For 13 crystals of space group Cm, the band gaps were calculated with optB86b-vdW. The program used was VASP 6.6.1. The table below shows the results. The structures used here are not relaxed with the same method. They were relaxed earlier with PBE. Only the mean atomic mass does not come from the calculations. It is computed from the formula.

```
crystal     band gap (eV)  mean atomic mass (u)
TaNb2Sb3            0.000                 122.0
Sc2Nb2AgAu          0.000                  96.8
In4SbAs2P           0.000                  95.2
In4AsP3             0.147                  78.4
TaNb2P3             0.000                  76.6
Ga4SbAs2P           0.000                  72.7
TaNb2N3             0.418                  68.1
MgSnBi2O6           2.616                  65.7
AlGaIn4N6           0.289                  53.3
Al4SbAs2P           0.957                  51.3
AlGa3S6             1.100                  42.9
ZrSiC2              0.342                  35.8
Y2SiGeO7            4.359                  35.5
```

- As a rule of thumb for this table, the larger the band gap, the lower the mean atomic mass. Not every pair of crystals follows it.
- MgSnBi2O6 and ZrSiC2 do not follow this tendency. MgSnBi2O6 has the larger band gap (2.616 eV against 0.342 eV), but its mean atomic mass is higher (65.7 u against 35.8 u).
- In4AsP3 and Ga4SbAs2P break the tendency too. The band gap of In4AsP3 is larger, at 0.147 eV compared with 0.000 eV for Ga4SbAs2P, but its mean atomic mass is higher, at 78.4 u compared with 72.7 u.